# Crystals that contain indium: calculated density and volume per atom

The table lists the density and volume per atom of 15 crystals that contain indium, calculated with MACE-MPA-0+D3(BJ) in MACE. Mean atomic masses are obtained from the formula and are not results of the calculations.

\begin{tabular}{lrrrr}
\hline
crystal & structure & density (g/cm³) & volume per atom (Å³) & mean atomic mass (u) \\
\hline
AlIn3Bi4 & P3m1 & 6.91 & 36.29 & 151 \\
In4Sb2AsP & P3m1 & 5.44 & 30.84 & 101 \\
In2PI & R3m & 4.87 & 33.03 & 97 \\
In4AsP3 & Amm2 & 4.90 & 26.56 & 78 \\
LiInSe2 & R3m & 4.53 & 25.61 & 70 \\
Ga3InS4 & P3m1 & 4.08 & 23.01 & 57 \\
Ga3InP4 & R3m & 4.30 & 21.64 & 56 \\
AlInP2 & P-4m2 & 3.70 & 22.89 & 51 \\
AlInS3 & Cm & 3.92 & 20.16 & 48 \\
ScInN2 & R-3m & 6.59 & 11.83 & 47 \\
Al2In2PN3 & Cm & 4.96 & 14.93 & 45 \\
Ca2In2O5 & Ima2 & 5.01 & 14.36 & 43 \\
Sc3Ga2InN6 & C2/m & 5.95 & 11.00 & 39 \\
Al2Ga5InN8 & I-4m2 & 5.61 & 11.65 & 39 \\
InCuP2O6 & C2 & 4.22 & 13.22 & 34 \\
\hline
\end{tabular}

Values of the volume per atom lie between 11.00 Å³, for Sc3Ga2InN6, and 36.29 Å³, for AlIn3Bi4. Where the volume per atom is larger, the mean atomic mass is usually higher too. Compared with ScInN2, Ca2In2O5 has a larger volume per atom (14.36 Å³ against 11.83 Å³) but a lower mean atomic mass (43 u against 47 u), contrary to the trend. Separating the 4 crystals that contain nitrogen from the rest gives a mean volume per atom of 12.35 Å³ for this group and 24.33 Å³ for the remainder.